All values below are calculated results, not measurements: elastic constant C11, mean nearest-neighbour distance and elastic constant C13 of 15 crystals of space group P4/mmm, obtained with MACE-MPA-0 using MACE 0.3.16.

```
crystal,C11 (GPa),mean nearest-neighbour distance (Å),C13 (GPa)
CsTlI2,25.6,3.83,5.66
SrMgS2,104.8,2.86,28.80
Ba2ZrSnSe6,82.4,2.85,22.29
AlCuAg2,131.1,2.79,88.83
CoPdSn4,114.1,2.73,53.67
Ti2NiRh,172.9,2.63,154.06
Co2AgMo,250.2,2.62,173.77
Co3NiCu4,288.0,2.49,127.39
LuBi2ClO4,155.4,2.40,31.39
LaMn2Ge2C,225.6,2.31,66.16
Ba2CeSnO6,198.8,2.30,66.49
Sr3Zr2SnO9,295.7,2.24,74.12
InAlN2,395.7,2.21,159.11
Mn6Zn2SeC,244.1,2.18,31.17
LaAl2BiO6,316.0,2.06,137.69
```

There is an inverse tendency between elastic constant C11 and mean nearest-neighbour distance. Where the elastic constant C11 is higher, the mean nearest-neighbour distance is mostly smaller. Co2AgMo and Ba2CeSnO6 do not fit the tendency. The elastic constant C11 of Co2AgMo is higher (250.2 GPa against 198.8 GPa), while its mean nearest-neighbour distance is larger (2.62 Å against 2.30 Å). Co3NiCu4 and LaMn2Ge2C are another exception: Co3NiCu4 has the higher elastic constant C11 (288.0 GPa against 225.6 GPa), yet its mean nearest-neighbour distance is larger (2.49 Å against 2.31 Å). The largest mean nearest-neighbour distance in the table belongs to CsTlI2 (3.83 Å), the smallest to LaAl2BiO6 (2.06 Å).